For 10 crystals of space group I4_1/amd, the density and volume per atom were computed with LDA in VASP 6.6.1, and the results appear in the table. The column of mean atomic masses derived from the formulas, not from the calculations.

```
crystal  density (g/cm³)  mean atomic mass (u)  volume per atom (Å³)
YVO4                4.41                 33.97                 12.79
Ir                 20.57                192.22                 15.52
HfO2                8.66                 70.16                 13.45
As2Te               6.71                 92.48                 22.90
Au                 18.01                196.97                 18.16
PtS2                6.92                 86.40                 20.74
PbO2                8.44                 79.73                 15.68
LaSi2               5.24                 65.03                 20.59
SnO2                6.21                 50.24                 13.43
TiO2                4.00                 26.62                 11.06
```

- Among these crystals, Ir had the highest density, at 20.57 g/cm³, and TiO2 the lowest, at 4.00 g/cm³.
- Where the density was higher, the mean atomic mass was usually higher too.
- The tendency did not hold for HfO2 and As2Te. Although HfO2 had the higher density, 8.66 g/cm³ against 6.71 g/cm³, its mean atomic mass was lower (70.16 u against 92.48 u).
- At first sight As2Te might have been expected to be the denser material, since its atoms were heavier. Each of them, however, occupied 22.90 Å³ against 13.45 Å³ in HfO2. With density equal to mean atomic mass over volume per atom, that tipped the balance toward HfO2.